# Crystals of space group P4/nmm, densities of states near the Fermi level

I calculated the densities of states near the Fermi level of 7 crystals of space group P4/nmm with WC, using FLEUR, and collected the results in the table below. The geometries were relaxed with PBEsol in a separate step before I ran these calculations. Unlike the other columns, the mean atomic mass needs no calculation beyond the formula.

```
crystal   DOS within 0.2 eV of the Fermi level (states/eV per atom)  mean atomic mass (u)
SrAg2As2                                                       0.30                 90.64
NbPdGe                                                         0.67                 90.65
HfNbN                                                          0.47                 95.13
HfTaC2                                                         0.26                 95.87
TaNbN                                                          0.55                 95.95
TaWN                                                           0.25                126.27
SmSbTe                                                         2.69                133.24
```

In this table SmSbTe reaches the highest density of states near the Fermi level, 2.69 states/eV per atom, while TaWN has the lowest density of states near the Fermi level, 0.25 states/eV per atom. The density of states near the Fermi level and the mean atomic mass appear unrelated in this set of crystals.